Maximum atomic spin moment, mean nearest-neighbour distance and density of states near the Fermi level of films that contain nickel

The table holds calculated maximum atomic spin moment, mean nearest-neighbour distance and density of states near the Fermi level. It covers 11 films that contain nickel. The calculations used PBE in VASP 6.6.1.

| crystal | crystal structure | film | max. spin moment of an atom (μB) | mean nearest-neighbour distance (Å) | DOS within 0.2 eV of the Fermi level (states/eV per atom) |
|---|---|---|---|---|---|
| Ni2WMo(001) | – | 11 Å, W at the surface | 0.307 | 2.52 | 1.417 |
| Ni4Pt3(100) | C2/m | 5.3 Å | 0.867 | 2.51 | 1.822 |
| Fe2Ni2Pt(100) | – | 7 Å, Pt at the surface | 2.911 | 2.47 | 1.095 |
| FeNi(110) | P4/mmm | 7.1 Å | 2.956 | 2.47 | 1.096 |
| ZnAl3FeNi3(110) | P4mm | 4.1 Å | 2.250 | 2.47 | 0.624 |
| Ni2Pd(101) | I4/mmm | 10.3 Å | 0.827 | 2.46 | 1.699 |
| CoNiPt(100) | Imm2 | 5.3 Å | 2.067 | 2.46 | 1.278 |
| Fe2Ni3(001) | Immm | 6.3 Å | 2.725 | 2.44 | 1.121 |
| CoNi3Pd2(010) | Amm2 | 7.5 Å | 2.050 | 2.44 | 1.504 |
| FeNi2(100) | I4/mmm | 6.3 Å | 2.941 | 2.42 | 1.002 |
| CoNiPd(11-20) | P3m1 | 3.9 Å | 2.041 | 2.40 | 1.454 |

There is a negative tendency. Where the maximum atomic spin moment is larger, the density of states near the Fermi level is mostly lower. An exception: FeNi(110) has a larger maximum atomic spin moment than ZnAl3FeNi3(110) (2.956 μB against 2.250 μB). Its density of states near the Fermi level is higher all the same (1.096 states/eV per atom against 0.624 states/eV per atom).

The density of states near the Fermi level is highest for Ni4Pt3(100), 1.822 states/eV per atom, and lowest for ZnAl3FeNi3(110), 0.624 states/eV per atom. For the 5 crystals that contain iron, the density of states near the Fermi level averages 0.988 states/eV per atom. The remaining crystals average 1.529 states/eV per atom.